### Calculated values of mean nearest-neighbour distance, surface energy and net spin moment per atom across films with (100) faces

For 9 films with (100) faces, we calculated the mean nearest-neighbour distance, surface energy and net spin moment per atom with PBEsol, using VASP 6.6.1, and the results are collected in the table below.

```json
[
  {"crystal": "FeCo(100)", "crystal structure": "Cmmm", "film": "6.9 Å", "mean nearest-neighbour distance (Å)": 2.36, "surface energy (J/m²)": 2.887, "net moment per atom (μB)": 2.26},
  {"crystal": "Fe2CoNi(100)", "crystal structure": "Pmma", "film": "3.5 Å", "mean nearest-neighbour distance (Å)": 2.39, "surface energy (J/m²)": 2.747, "net moment per atom (μB)": 2.03},
  {"crystal": "CoNi2(100)", "crystal structure": "C2/m", "film": "18.0 Å", "mean nearest-neighbour distance (Å)": 2.42, "surface energy (J/m²)": 2.487, "net moment per atom (μB)": 0.99},
  {"crystal": "NiCu(100)", "crystal structure": "C2/m", "film": "9.9 Å", "mean nearest-neighbour distance (Å)": 2.41, "surface energy (J/m²)": 2.340, "net moment per atom (μB)": 0.19},
  {"crystal": "Ni2Pd(100)", "crystal structure": "Immm", "film": "5.2 Å", "mean nearest-neighbour distance (Å)": 2.45, "surface energy (J/m²)": 2.317, "net moment per atom (μB)": 0.59},
  {"crystal": "MnGaNi2(100)", "crystal structure": "I4/mmm", "film": "7.5 Å", "mean nearest-neighbour distance (Å)": 2.44, "surface energy (J/m²)": 2.115, "net moment per atom (μB)": 1.04},
  {"crystal": "CoCu2(100)", "crystal structure": "I4/mmm", "film": "4.9 Å", "mean nearest-neighbour distance (Å)": 2.33, "surface energy (J/m²)": 2.088, "net moment per atom (μB)": 0.56},
  {"crystal": "MoO2(100)", "crystal structure": "rutile", "film": "11.5 Å", "mean nearest-neighbour distance (Å)": 1.93, "surface energy (J/m²)": 1.428, "net moment per atom (μB)": 0.00},
  {"crystal": "ErTaO4(100)", "crystal structure": "I-4m2", "film": "8.0 Å", "mean nearest-neighbour distance (Å)": 1.96, "surface energy (J/m²)": 0.514, "net moment per atom (μB)": 0.50}
]
```

Among these crystals, FeCo(100) has the largest net spin moment per atom at 2.26 μB, while MoO2(100) has the smallest at 0.00 μB. In general, the net spin moment per atom is larger where the surface energy is higher, although the trend is not strict.

Compare NiCu(100) with MnGaNi2(100). The surface energy is higher for NiCu(100) (2.340 J/m² against 2.115 J/m²), but the net spin moment per atom of NiCu(100) is smaller (0.19 μB against 1.04 μB). The mean net spin moment per atom is 1.46 μB among the 4 crystals that contain cobalt and 0.46 μB among the rest.